**The minimum direct gaps of crystals of space group P-4m2**

For 11 crystals of space group P-4m2, the minimum direct gaps given below were calculated with PBE using GPAW. All structures had been relaxed with PBEsol prior to the calculations reported here. The mean atomic mass is determined by the formula and is independent of the calculations.

| crystal | mean atomic mass (u) | minimum direct gap (eV) |
|---|---|---|
| NbAlO4 | 31 | 2.266 |
| ZrHf2TiO8 | 52 | 2.374 |
| ZrHfSn2O8 | 53 | 3.381 |
| ZrHfO4 | 56 | 4.387 |
| GaBAs2 | 58 | 0.706 |
| Zr3HfS8 | 59 | 0.827 |
| Hf3TiO8 | 59 | 2.378 |
| SiGe3 | 61 | 0.735 |
| BeHgS2 | 68 | 1.195 |
| ZrHf3Se8 | 105 | 0.180 |
| Cd2TeSe | 108 | 0.516 |

ZrHfO4 shows the largest minimum direct gap in the table (4.387 eV), while ZrHf3Se8 shows the smallest minimum direct gap (0.180 eV). Crystals with a higher mean atomic mass generally have a smaller minimum direct gap. ZrHfO4 has a higher mean atomic mass than NbAlO4 (56 u against 31 u), yet its minimum direct gap is larger, at 4.387 eV against 2.266 eV.